Table of formation energy, mean nearest-neighbour distance and density for crystals that contain beryllium

I calculated the formation energy, mean nearest-neighbour distance and density of 10 crystals that contain beryllium with PET-OMat-S, using UPET, and collected the results in the table below.

| crystal | structure | formation energy (eV/atom) | mean nearest-neighbour distance (Å) | density (g/cm³) |
|---|---|---|---|---|
| CrBe12 | I4/mmm | −0.0800 | 2.14 | 2.50 |
| LiBe4Ag3P4 | I4mm | −0.1976 | 2.35 | 4.78 |
| ZnBeTeS | R3m | −0.4749 | 2.36 | 4.48 |
| ZrBeSi | P6_3/mmc | −0.7524 | 2.38 | 4.85 |
| Y3BePS4 | P-43m | −1.5561 | 2.38 | 3.53 |
| LiMnBe3Au3 | R3 | −0.1222 | 2.47 | 10.52 |
| Ta2Be | I4/mcm | −0.1657 | 2.54 | 13.78 |
| Be2CdTe3 | C222 | −0.1806 | 2.56 | 5.84 |
| Ti8Mn4Be3Os | Pm-3m | −0.2956 | 2.58 | 6.38 |
| TiBeCdPb2 | P4/nmm | 0.3466 | 2.71 | 8.00 |

In this table TiBeCdPb2 reaches the largest mean nearest-neighbour distance, 2.71 Å, while CrBe12 has the smallest mean nearest-neighbour distance, 2.14 Å. As a rule, the density is higher where the mean nearest-neighbour distance is larger, though not in every case. Compare Y3BePS4 with LiBe4Ag3P4. With 2.38 Å against 2.35 Å, Y3BePS4 has a larger mean nearest-neighbour distance, yet its density of 3.53 g/cm³ is lower than the 4.78 g/cm³ of LiBe4Ag3P4. Ta2Be and Be2CdTe3 have nearly the same mean nearest-neighbour distance (2.54 Å and 2.56 Å), but clearly different density: 13.78 g/cm³ against 5.84 g/cm³.